## Computed minimum optical phonon frequency, bulk modulus and transverse speed of sound for a set of crystals that contain silicon

We calculated the minimum optical phonon frequency, bulk modulus and transverse speed of sound of 8 crystals that contain silicon with PET-MAD-S 1.6 in UPET 0.3.1. The results are collected in the table below.

```json
[
  {"crystal": "Pd2Pt2Si3Ge", "structure": "Pm", "min. optical phonon at Γ (cm⁻¹)": 58.8, "bulk modulus (GPa)": 155, "transverse speed of sound (km/s)": 2.570},
  {"crystal": "MgSiAs2", "structure": "R-3m", "min. optical phonon at Γ (cm⁻¹)": 119.5, "bulk modulus (GPa)": 76, "transverse speed of sound (km/s)": 3.244},
  {"crystal": "TiSi2C3", "structure": "P3m1", "min. optical phonon at Γ (cm⁻¹)": 92.7, "bulk modulus (GPa)": 190, "transverse speed of sound (km/s)": 5.809},
  {"crystal": "Ti3VSi8", "structure": "Amm2", "min. optical phonon at Γ (cm⁻¹)": 175.9, "bulk modulus (GPa)": 135, "transverse speed of sound (km/s)": 4.929},
  {"crystal": "CoSi2", "structure": "fluorite", "min. optical phonon at Γ (cm⁻¹)": 302.1, "bulk modulus (GPa)": 165, "transverse speed of sound (km/s)": 3.489},
  {"crystal": "ZrTiNb4Si12", "structure": "P2", "min. optical phonon at Γ (cm⁻¹)": 153.2, "bulk modulus (GPa)": 151, "transverse speed of sound (km/s)": 4.941},
  {"crystal": "Si5C7", "structure": "Pm", "min. optical phonon at Γ (cm⁻¹)": 155.1, "bulk modulus (GPa)": 221, "transverse speed of sound (km/s)": 7.564},
  {"crystal": "TaSi4C5", "structure": "R3m", "min. optical phonon at Γ (cm⁻¹)": 96.6, "bulk modulus (GPa)": 206, "transverse speed of sound (km/s)": 5.184}
]
```

- Among these crystals, the transverse speed of sound ranges from 2.570 km/s for Pd2Pt2Si3Ge to 7.564 km/s for Si5C7.
- As a rule of thumb for this table, the higher the transverse speed of sound, the higher the bulk modulus. Not every pair of crystals follows it.
- The tendency does not hold for Ti3VSi8 and Pd2Pt2Si3Ge. For Ti3VSi8, the transverse speed of sound is 4.929 km/s and the bulk modulus is 135 GPa. For Pd2Pt2Si3Ge, they are 2.570 km/s and 155 GPa. So Ti3VSi8 has the higher transverse speed of sound but the lower bulk modulus.
- Averaged over the 3 crystals that contain carbon, the transverse speed of sound is 6.186 km/s. Averaged over the rest, it is 3.835 km/s.